Using VASP at the PBEsol level, we calculated the band gap, mean nearest-neighbour distance and surface energy of 16 films with (010) faces that contain phosphorus. The table summarizes the results.

| crystal | crystal structure | film | band gap (eV) | mean nearest-neighbour distance (Å) | surface energy (J/m²) |
|---|---|---|---|---|---|
| Al5SbAs3P(010) | Cm | 4.1 Å | 1.800 | 2.39 | 0.65 |
| AlGa2InP4(010) | Cm | 7.8 Å | 1.665 | 2.35 | 0.72 |
| Al5SbAs2P2(010) | Imm2 | 8.1 Å | 0.553 | 2.41 | 0.79 |
| ZrMoP2(010) | Imm2 | 5.1 Å | 0.000 | 2.43 | 2.48 |
| NiP(010) | Pbca | 3.4 Å | 0.000 | 2.17 | 0.89 |
| Ga3Sb2P(010) | Imm2 | 6.2 Å | 0.000 | 2.47 | 0.64 |
| Al3AsPN(010) | Imm2 | 7.4 Å | 0.663 | 2.12 | 0.81 |
| AlInP2(010) | Pmc2_1 | 6.9 Å | 1.546 | 2.41 | 0.66 |
| Ga2In3As2P3(010) | Imm2 | 8.2 Å | 0.837 | 2.46 | 0.66 |
| Sb4AsPS4(010) | Cm | 3.9 Å | 1.282 | 2.43 | 0.34 |
| Al3Ga2As3P2(010) | Cm | 5.9 Å | 0.273 | 2.38 | 0.87 |
| GaIn3P4(010) | Cm | 10.2 Å | 1.404 | 2.44 | 0.61 |
| Al2GaP3(010) | Imm2 | 5.8 Å | 0.462 | 2.34 | 1.08 |
| Co2P(010) | Pnma | 3.5 Å | 0.000 | 2.16 | 2.49 |
| Al2GaIn2P5(010) | Cm | 6.0 Å | 0.530 | 2.38 | 0.87 |
| CoReP(010) | Pnma | 5.6 Å | 0.000 | 2.25 | 2.66 |

A higher surface energy mostly goes with a smaller mean nearest-neighbour distance. Compared with AlGa2InP4(010), ZrMoP2(010) has a higher surface energy, 2.48 J/m² against 0.72 J/m², and nevertheless a larger mean nearest-neighbour distance, 2.43 Å against 2.35 Å. Ga3Sb2P(010) has the largest mean nearest-neighbour distance in the table at 2.47 Å, while Al3AsPN(010) has the smallest at 2.12 Å.